The table we put together listed the density, density of states near the Fermi level and mean nearest-neighbour distance of 13 crystals of space group R-3m that contain nitrogen, all calculated with PBEsol in Quantum ESPRESSO.

\begin{tabular}{lrrr}
\hline
crystal & density (g/cm³) & DOS within 0.2 eV of the Fermi level (states/eV per atom) & mean nearest-neighbour distance (Å) \\
\hline
TiCrN2 & 6.00 & 0.31 & 2.06 \\
Zr2V2C3N & 6.55 & 0.51 & 2.18 \\
Zr4TiN5 & 7.10 & 0.35 & 2.23 \\
Zr4CN3 & 7.23 & 0.30 & 2.28 \\
TiMoN2 & 7.48 & 0.53 & 2.10 \\
ZrCoN2 & 7.59 & 0.64 & 2.12 \\
TiNb3N4 & 7.79 & 0.47 & 2.16 \\
In2CN & 8.17 & 0.35 & 2.34 \\
Pb2IN & 9.28 & 0.15 & 2.78 \\
Ta2Nb3N5 & 11.25 & 0.44 & 2.18 \\
Hf3TiN4 & 12.19 & 0.31 & 2.21 \\
ZrHf3N4 & 12.35 & 0.30 & 2.24 \\
Hf4CN3 & 13.74 & 0.27 & 2.25 \\
\hline
\end{tabular}

Crystals whose mean nearest-neighbour distance was larger usually had a density of states near the Fermi level that was lower, with some exceptions. Zr2V2C3N and TiCrN2 were among the cases that broke the trend. With 2.18 Å, Zr2V2C3N had a mean nearest-neighbour distance that was larger than the 2.06 Å of TiCrN2, and still its density of states near the Fermi level of 0.51 states/eV per atom was higher than the 0.31 states/eV per atom of TiCrN2. Looking down the mean nearest-neighbour distance column, Pb2IN came out on top with 2.78 Å, while TiCrN2 was at the other end with 2.06 Å.